This covers 14 crystals of space group R-3m. The Fermi velocity and mean nearest-neighbour distance in the table were all obtained from vdW-DF-cx calculations in VASP.

| crystal | mean Fermi velocity (×10⁵ m/s) | mean nearest-neighbour distance (Å) |
|---|---|---|
| AuPd | 4.844 | 2.81 |
| AgPd | 6.625 | 2.80 |
| PdPt | 3.440 | 2.75 |
| CuSn | 12.237 | 2.74 |
| CuAg | 12.259 | 2.69 |
| FePd | 3.788 | 2.65 |
| CuPt | 7.491 | 2.64 |
| CuPd | 6.286 | 2.62 |
| AlCu | 8.986 | 2.59 |
| Zn2SeS | 3.999 | 2.57 |
| SiSn | 4.464 | 2.55 |
| NiCu | 3.517 | 2.48 |
| InAuN2 | 5.031 | 2.32 |
| CoPtO2 | 5.381 | 1.92 |

As far as this table goes, the mean nearest-neighbour distance doesn't follow the Fermi velocity in any consistent way. For CuPd 2.62 Å, AgPd 2.80 Å, AuPd 2.81 Å, where only one element is replaced by the next one down its group, the mean nearest-neighbour distance increases steadily. Of all the crystals listed, AuPd has the largest mean nearest-neighbour distance and CoPtO2 the smallest mean nearest-neighbour distance: 2.81 Å and 1.92 Å, respectively.